Fermi velocity and density of states near the Fermi level of crystals with the rock-salt structure

Calculations with SCAN, run in VASP, provide the Fermi velocity and density of states near the Fermi level of the 10 crystals with the rock-salt structure listed below. The atomic positions and cell shapes had been optimized beforehand with PBEsol. The column for mean atomic mass follows from the formula of each crystal and does not depend on the calculations.

```
crystal  mean Fermi velocity (×10⁵ m/s)  DOS within 0.2 eV of the Fermi level (states/eV per atom)  mean atomic mass (u)
TiO                                 5.9                                                        0.6                  31.9
ZrN                                10.7                                                        0.3                  52.6
SnC                                 6.7                                                        0.4                  65.4
SmS                                 1.7                                                        1.0                  91.2
PdSe                                9.9                                                        0.5                  92.7
TaN                                10.1                                                        0.4                  97.5
HfSi                                4.7                                                        0.2                 103.3
HfGe                                5.1                                                        0.2                 125.6
ScBi                                6.9                                                        0.2                 127.0
PtSe                               11.7                                                        0.5                 137.0
```

Among the crystals in the table, PtSe has the highest Fermi velocity, at 11.7 ×10⁵ m/s, while SmS has the lowest, at 1.7 ×10⁵ m/s. The Fermi velocity and the mean atomic mass show no evident connection across these crystals.